Results for point defects in crystals that contain indium: maximum atomic spin moment and maximum gap near the Fermi level

We calculated the maximum atomic spin moment and maximum gap near the Fermi level of 12 point defects in crystals that contain indium with PW91, using SIESTA, and collected the results in this table. The structures used here come from an earlier relaxation with PBEsol.

| crystal | crystal structure | defect | max. spin moment of an atom (μB) | max. gap near the Fermi level (eV) |
|---|---|---|---|---|
| Al3Ga2InN6 | P3m1 | Pb-doped, cell of 36 atoms | 0.188 | 0.6 |
| AlInO3 | R3c | Pb-doped, cell of 40 atoms | 0.229 | 1.1 |
| Al2GaInO6 | Cm | Pb-doped, cell of 40 atoms | 0.258 | 1.0 |
| AlInAsP | R3m | As interstitial, cell of 29 atoms | 0.292 | 0.5 |
| Sc3In2N5 | C2/m | N interstitial, cell of 31 atoms | 0.306 | 0.2 |
| ScGaIn2O6 | R3 | In vacancy (site 2 of 2), cell of 39 atoms | 0.449 | 2.4 |
| CsInO2 | P6_3/mmc | In vacancy, cell of 31 atoms | 0.493 | 2.1 |
| ScInN2 | P3m1 | In vacancy, −2% biaxial strain in the (0001) plane, cell of 35 atoms | 0.614 | 1.1 |
| AlGa2InO6 | Cm | Ga vacancy (6-fold site), cell of 29 atoms | 0.627 | 1.6 |
| Sc2Zn2GaInO8 | Cm | Sc vacancy (site 1 of 2), cell of 27 atoms | 0.631 | 1.5 |
| MgGaInO4 | R3m | 25% N | 0.791 | 0.6 |
| InAlN2 | P3m1 | Fe-doped, +1.6% biaxial strain in the (0001) plane, cell of 36 atoms | 3.868 | 0.9 |

There is no clear connection between the maximum gap near the Fermi level and the maximum atomic spin moment for these crystals. The maximum atomic spin moment ranges from 0.188 μB for Pb-doped Al3Ga2InN6 up to 3.868 μB for Fe-doped InAlN2.